# Crystals that contain magnesium: band gap and mean nearest-neighbour distance

This table brings together 9 crystals that contain magnesium and reports their band gap and mean nearest-neighbour distance, which we compute with LDA in SIESTA 5.4.2.

| crystal | band gap (eV) | mean nearest-neighbour distance (Å) |
|---|---|---|
| MgSiO3 (R-3) | 6.346 | 1.80 |
| Mg2ZrO4 (Imma) | 3.856 | 2.03 |
| CaMg2N2 (P-3m1) | 2.295 | 2.19 |
| MgZn3S4 (Pm-3m) | 0.000 | 2.52 |
| MgIn2Se4 (R-3m) | 0.185 | 2.57 |
| Mg2Cd4Te3Se3 (P3m1) | 0.578 | 2.64 |
| Mg6HgTe7 (R3m) | 1.112 | 2.78 |
| CaMg14Ta (P-6m2) | 0.000 | 3.01 |
| MgSb2 (I4/mmm) | 0.000 | 3.11 |

On the whole, the mean nearest-neighbour distance falls as the band gap rises: where the band gap is larger, the mean nearest-neighbour distance is mostly smaller. One exception involves Mg6HgTe7 and MgZn3S4. Although Mg6HgTe7 has the larger band gap, with 1.112 eV against 0.000 eV, its mean nearest-neighbour distance of 2.78 Å is larger than that of MgZn3S4, 2.52 Å.